# The volume per atom and formation energy of crystals that contain cadmium

Listed below are 12 crystals that contain cadmium with their volume per atom and formation energy, each worked out in UPET with PET-OMat-S.

| crystal | structure | volume per atom (Å³) | formation energy (eV/atom) |
|---|---|---|---|
| Ca2Mg2CdCuS6 | P31m | 22.0 | -1.132 |
| MgCd5S6 | P3m1 | 25.7 | -0.775 |
| ZnCd7S8 | P3m1 | 25.4 | -0.656 |
| Cd4SeS3 | Amm2 | 27.1 | -0.636 |
| In2CdS4 | Ama2 | 27.2 | -0.584 |
| MnCdTe2 | Cm | 34.1 | -0.285 |
| MnCdTe2 | P3m1 | 34.1 | -0.284 |
| LiCdAuSn | F-43m | 19.9 | -0.259 |
| CdHg5Te2Se2S2 | C2 | 31.3 | -0.220 |
| Li5Cd2 | R-3m | 18.3 | -0.204 |
| Cd2BiAsTe6 | P31m | 32.6 | -0.077 |
| Cd3P2 | Pn-3m | 24.7 | 0.124 |

If we split the table, the 4 crystals that contain tellurium come to a mean volume per atom of 33.0 Å³, against 23.8 Å³ for all others. We looked for a connection between the volume per atom and the formation energy in these data, but there is no clear one. Keep in mind that these calculations say nothing about whether every crystal here can be made, and some are known only on paper.